The values of formation energy and minimum direct gap in this table are calculated, not measured. They come from PBEsol runs in GPAW for 9 crystals that contain zirconium. The mean atomic mass needs no calculation. The formula fixes it.

| crystal | structure | mean atomic mass (u) | formation energy (eV/atom) | minimum direct gap (eV) |
|---|---|---|---|---|
| ZrTi3O8 | P2/m | 30 | -3.16 | 2.0 |
| Zr3Si3N8 | P-6 | 34 | -1.16 | 2.1 |
| BaZrAl2O6 | I-42m | 38 | -2.97 | 3.0 |
| ZrTiGe2O6 | Pmm2 | 38 | -2.27 | 2.0 |
| Zr2HfO6 | I4/mmm | 51 | -3.51 | 3.6 |
| SrLa2ZrO6 | P2_1/c | 55 | -3.28 | 2.8 |
| ZrSnN2 | Ima2 | 59 | -0.77 | 1.4 |
| Ba3Zr2HfO9 | P4/mmm | 61 | -3.39 | 3.4 |
| ZrHfS4 | P-4m2 | 66 | -1.40 | 0.8 |

- A higher formation energy usually goes with a smaller minimum direct gap here. This is a tendency, not a strict rule.
- Zr3Si3N8 has a higher formation energy than ZrTi3O8, at -1.16 eV/atom against -3.16 eV/atom. Yet its minimum direct gap is larger, at 2.1 eV against 2.0 eV.
- The mean minimum direct gap is 2.8 eV for the 6 crystals that contain oxygen. It is 1.4 eV for the remaining ones.

These results do not settle whether each crystal can be made. Some are purely theoretical.